Net spin moment per atom, density and volume per atom in a set of crystals that contain ruthenium

Below you'll find net spin moment per atom, density and volume per atom of 14 crystals that contain ruthenium, as calculated with r2SCAN in the unnamed plane-wave code. Mean atomic masses are taken from the formulas rather than calculated.

```
crystal	structure	net moment per atom (μB)	mean atomic mass (u)	density (g/cm³)	volume per atom (Å³)
Ba2NbRuO6	Fm-3m	0.1	56	7.05	13.302
HfTi2RuO8	Pm	0.2	42	6.32	11.025
Sr3Zr2RuO9	P-3m1	0.1	46	5.67	13.475
Ca2LaRuO6	R-3	0.3	42	4.93	14.028
TiRuPb2O6	I4/m	0.2	66	8.94	12.242
Ba2ZrRuO6	P4/mmm	0.2	56	6.72	13.912
FeCoRuGe	P3m1	1.3	72	9.59	12.487
ZrRuN2	P4/mmm	0.1	55	8.29	11.026
Ba2LaRuO6	R-3	0.3	61	6.46	15.688
SrRuO3	Imma	0.4	47	6.48	12.135
Ca2TiRuO6	I4/m	0.2	33	4.78	11.296
FeRu5Sn6	C2/m	0.5	106	9.04	19.498
BaCaRuBO6	F-43m	0.3	39	6.03	10.611
Sr3ZrTiRuO9	P3m1	0.1	43	5.64	12.706
```

Of all entries, FeCoRuGe shows the highest density, 9.59 g/cm³, and Ca2TiRuO6 the lowest, 4.78 g/cm³. Mostly, the crystals with a higher mean atomic mass also show a higher density.

Against the tendency, Ba2LaRuO6 and ZrRuN2 stand the other way round in density: Ba2LaRuO6 has the higher mean atomic mass (61 u vs. 55 u), but a density of 6.46 g/cm³, which is lower than 8.29 g/cm³. The reason Ba2LaRuO6 is less dense than ZrRuN2 despite its heavier atoms is the volume per atom, 15.688 Å³ for Ba2LaRuO6 against 11.026 Å³ for ZrRuN2. Since density is mass divided by that volume, the larger volume wins. Mean density: 6.27 g/cm³ for the 11 crystals that contain oxygen, 8.97 g/cm³ for all the others.